Below are 6 crystals that contain rhenium. For each one the table gives the density, volume per atom, formation energy and density of states at the Fermi level, as calculated with rVV10 in the unnamed code.

| crystal | structure | density (g/cm³) | volume per atom (Å³) | formation energy (eV/atom) | DOS at the Fermi level (states/eV per atom) |
|---|---|---|---|---|---|
| ReMoTe4 | P-6m2 | 8.17 | 26.8 | 0.05 | 0.7 |
| ReWTe2S2 | P3m1 | 8.59 | 22.2 | -0.18 | 0.6 |
| ReSnSeS3 | P3m1 | 6.02 | 22.1 | -0.25 | 0.4 |
| Re2SeS3 | P3m1 | 8.00 | 18.9 | -0.28 | 0.8 |
| ReMoSe4 | P-6m2 | 7.77 | 21.3 | -0.30 | 0.6 |
| ReMoS4 | P-6m2 | 6.15 | 18.5 | -0.66 | 0.9 |

- There is a general tendency for the volume per atom to be larger in crystals whose formation energy is higher.
- Exceptions exist. Take Re2SeS3: its formation energy, -0.28 eV/atom, is higher than that of ReMoSe4, -0.30 eV/atom. Yet its volume per atom, 18.9 Å³, is smaller than that of ReMoSe4, 21.3 Å³.
- Of all entries, ReMoTe4 has the largest volume per atom at 26.8 Å³, and ReMoS4 has the smallest volume per atom at 18.5 Å³.